## Sheets that contain selenium: layer spacing and minimum direct gap

VASP 6.6.1 calculations with r2SCAN+D4 gave the layer spacing and minimum direct gap of the 8 sheets that contain selenium set out in the table.

| crystal | form | layer spacing (Å) | minimum direct gap (eV) |
|---|---|---|---|
| AlSe | 4 layers | 5.6960 | 2.647 |
| Sb2TeSeS | 2 layers | 9.8290 | 0.444 |
| GaSe | 3 layers | 8.0456 | 1.824 |
| Sb2Se3 | 2 layers | 9.7307 | 0.543 |
| Sb2TeSe2 | 2 layers | 9.9094 | 0.778 |
| InSe | 2 layers | 8.5144 | 1.520 |
| Bi2Sb2Te3Se3 | 2 layers | 10.1080 | 0.618 |
| InSbSe3 | 2 layers | 9.5892 | 0.965 |

Where the layer spacing is larger, the minimum direct gap is mostly smaller, though not in every case. It does not hold for Sb2TeSe2 against Sb2Se3: layer spacing 9.9094 Å against 9.7307 Å, but minimum direct gap 0.778 eV against 0.543 eV, so the minimum direct gap of Sb2TeSe2 is larger.